Calculated elastic constant C13, elastic constant C33, minimum direct gap and lattice parameter c for crystals of space group P312

The table lists the elastic constant C13, elastic constant C33, minimum direct gap and lattice parameter c of 9 crystals of space group P312, calculated with PBE in VASP.

| crystal | C13 (GPa) | C33 (GPa) | minimum direct gap (eV) | c (Å) |
|---|---|---|---|---|
| NaCaLaI6 | 12.77 | 23.49 | 2.84 | 7.171 |
| NaCaLaCl6 | 19.41 | 31.39 | 4.40 | 6.181 |
| CdMoSnO6 | 58.75 | 107.53 | 2.11 | 4.852 |
| NbPbAsO6 | 53.24 | 103.85 | 1.26 | 5.416 |
| BaNaGaF6 | 35.98 | 63.86 | 6.02 | 5.453 |
| CaNbAsO6 | 51.15 | 113.06 | 2.48 | 5.065 |
| LiNiIO6 | 12.85 | 67.53 | 1.20 | 4.825 |
| BaGaAgF6 | 37.40 | 53.24 | 2.71 | 5.345 |
| TaPbAsO6 | 53.93 | 108.34 | 1.49 | 5.434 |

Of all the entries, BaNaGaF6 has the largest minimum direct gap, at 6.02 eV. The smallest minimum direct gap, 1.20 eV, is found for LiNiIO6. As a tendency, a larger lattice parameter c goes with a larger minimum direct gap.

Compare NaCaLaI6 with BaNaGaF6: the lattice parameter c is 7.171 Å against 5.453 Å, so larger for NaCaLaI6, while the minimum direct gap of NaCaLaI6 is smaller, 2.84 eV against 6.02 eV. Splitting the table, the 3 crystals that contain sodium give a mean minimum direct gap of 4.42 eV, and the rest give 1.88 eV.